**Outward shift of the neighbours, maximum shift of a host atom, defect formation energy and gap between filled and empty levels computed for point defects in crystals that contain silicon**

The following table gives calculated values of outward shift of the neighbours, maximum shift of a host atom, defect formation energy and gap between filled and empty levels for 12 point defects in crystals that contain silicon. All calculations used r2SCAN and were run in VASP 6.6.1.

```
crystal      crystal structure                                             defect  mean outward shift of neighbours (Å)  max. shift of a host atom (Å)  defect formation energy (eV)  gap between filled and empty levels (eV)
Si2Sn3                      Cm         Sn vacancy (site 3 of 6), cell of 29 atoms                                 −0.64                          2.223                          2.24                                      0.00
Si5Ge3                    Cmm2         Si vacancy (site 3 of 3), cell of 31 atoms                                 −0.24                          0.415                          3.52                                      0.00
Si5Ge7                      R3         Si vacancy (site 5 of 5), cell of 23 atoms                                 −0.18                          0.349                          3.01                                      0.00
HfTi3Ni4Si4              P-43m                       Ti vacancy, cell of 23 atoms                                 −0.06                          0.065                          5.25                                      0.00
SiGe               zinc blende                Si-on-Ge antisite, cell of 54 atoms                                 −0.03                          0.032                         −0.09                                      0.77
Si5SnC6                     Cm         Si vacancy (site 1 of 5), cell of 35 atoms                                 −0.01                          0.600                          7.40                                      0.02
Si3N4                    Fd-3m                        N vacancy, cell of 27 atoms                                  0.01                          0.058                          3.64                                      0.00
ZrSi5N8                    I-4         N vacancy (next to 3 Si), cell of 27 atoms                                  0.01                          0.193                          5.22                                      0.88
ZrSiS                   P4/nmm                        S vacancy, cell of 23 atoms                                  0.02                          0.058                          3.79                                      0.00
Ge2SiN4                  I-42d                Ge-on-Si antisite, cell of 28 atoms                                  0.09                          0.094                          2.65                                      3.04
Hf3Si3P8                    C2          P vacancy (site 4 of 4), cell of 27 atoms                                  0.12                          0.299                          1.26                                      0.00
Si4SnC5                    I-4  Sn-on-C antisite (next to 4 Si), cell of 40 atoms                                  0.39                          0.389                          7.01                                      1.02
```

Within this set, the maximum shift of a host atom does not follow the defect formation energy in any clear way. At one end of the defect formation energy range stands the Si vacancy in Si5SnC6 with 7.40 eV. At the other end stands the Si-on-Ge antisite in SiGe with −0.09 eV. Split the table into the 3 crystals that contain tin and the rest. The mean defect formation energy is 5.55 eV for the first group and 3.14 eV for the second. The defects carry no charge. Atoms added or removed are exchanged with the pure elements.